The table holds calculated mean nearest-neighbour distance and surface energy. It covers 12 films with (11-20) faces. The method is PBEsol, and the program is VASP 6.6.1.

| crystal | crystal structure | film | mean nearest-neighbour distance (Å) | surface energy (J/m²) |
|---|---|---|---|---|
| TlBiTeSe(11-20) | R3m | 4.4 Å | 2.82 | 0.277 |
| Ag3Au(11-20) | R-3m | 8.6 Å | 2.79 | 1.177 |
| ZrTi2(11-20) | P-6m2 | 7.0 Å | 2.73 | 2.087 |
| In3Sb2As(11-20) | P3m1 | 9.0 Å | 2.72 | 0.432 |
| Cd5Te4S(11-20) | R3m | 9.0 Å | 2.68 | 0.241 |
| TiW2(11-20) | CdI2 type | 6.7 Å | 2.66 | 3.007 |
| In3NiPd(11-20) | P3m1 | 8.9 Å | 2.64 | 1.041 |
| Ge2TeSe(11-20) | R3m | 4.0 Å | 2.64 | 0.278 |
| PtRh(11-20) | R-3m | 9.5 Å | 2.64 | 2.522 |
| Al4SbAs2P(11-20) | R3m | 6.1 Å | 2.44 | 0.774 |
| In2AsN(11-20) | P3m1 | 7.7 Å | 2.24 | 0.287 |
| GaN(11-20) | R-3m | 7.9 Å | 1.68 | 1.707 |

The mean nearest-neighbour distance ranges from 1.68 Å for GaN(11-20) to 2.82 Å for TlBiTeSe(11-20). The mean nearest-neighbour distance does not follow the surface energy in any clear way here.